The Drude plasma energy and density of states near the Fermi level of 6 crystals that contain nickel were calculated with r2SCAN in the unnamed code, and the results are collected in the following table. All values refer to crystal structures that had been relaxed with PBEsol in an earlier step.

```
crystal,structure,Drude plasma energy (eV),DOS within 0.2 eV of the Fermi level (states/eV per atom)
LuNiC2,Amm2,3.409,0.231
YNiC2,Amm2,3.231,0.270
LaNiC2,Amm2,3.244,0.469
CdNi3N,Pm-3m,3.585,0.573
NiCu2Pt,F-43m,5.057,0.791
MgNi3C,Pm-3m,3.473,0.840
```

Density of states near the Fermi level and Drude plasma energy are positively correlated in this set: crystals whose density of states near the Fermi level is higher mostly have a higher Drude plasma energy. YNiC2 and LuNiC2 run counter to this tendency. With 0.270 states/eV per atom, YNiC2 has a higher density of states near the Fermi level than LuNiC2 with 0.231 states/eV per atom, but a lower Drude plasma energy: 3.231 eV compared with 3.409 eV. No crystal in the table exceeds the density of states near the Fermi level of MgNi3C (0.840 states/eV per atom), and none falls below that of LuNiC2 (0.231 states/eV per atom).